# Crystals that contain titanium: mean nearest-neighbour distance and formation energy from calculations

The table below lists 12 crystals that contain titanium with their mean nearest-neighbour distance and formation energy. All of these values come from SevenNet-l3i5 calculations run in SevenNet.

| crystal | mean nearest-neighbour distance (Å) | formation energy (eV/atom) |
|---|---|---|
| TiSiO4 (C2) | 1.706 | −2.89 |
| ScTiAl2O6 (R3) | 1.921 | −3.03 |
| TiAl2PbO6 (R32) | 1.926 | −2.35 |
| Zr2HfTiO8 (P1) | 2.018 | −3.30 |
| TiMoN (P3m1) | 2.086 | −0.86 |
| Sr2TiPbO6 (I4/m) | 2.124 | −2.40 |
| Sr2HfTiO6 (P4/mbm) | 2.134 | −3.26 |
| HfTi2N3 (Immm) | 2.155 | −1.76 |
| Hf2TiN2O (I4/mmm) | 2.202 | −1.95 |
| Ti4Ni4Si3Ge (Pm) | 2.410 | −0.83 |
| TiAl5CoMo (P4/mmm) | 2.659 | −0.31 |
| TiAl4Mo (F222) | 2.672 | −0.36 |

As a rough pattern, crystals with a higher formation energy also tend to have a larger mean nearest-neighbour distance, though not every pair follows it. One pair that breaks the pattern is TiAl2PbO6 and Sr2HfTiO6. The formation energy of TiAl2PbO6 is −2.35 eV/atom and that of Sr2HfTiO6 is −3.26 eV/atom, yet the mean nearest-neighbour distance of TiAl2PbO6, 1.926 Å, is smaller than the 2.134 Å of Sr2HfTiO6. For the 7 crystals that contain oxygen, the formation energy averages −2.74 eV/atom, compared with −0.82 eV/atom for the remaining ones.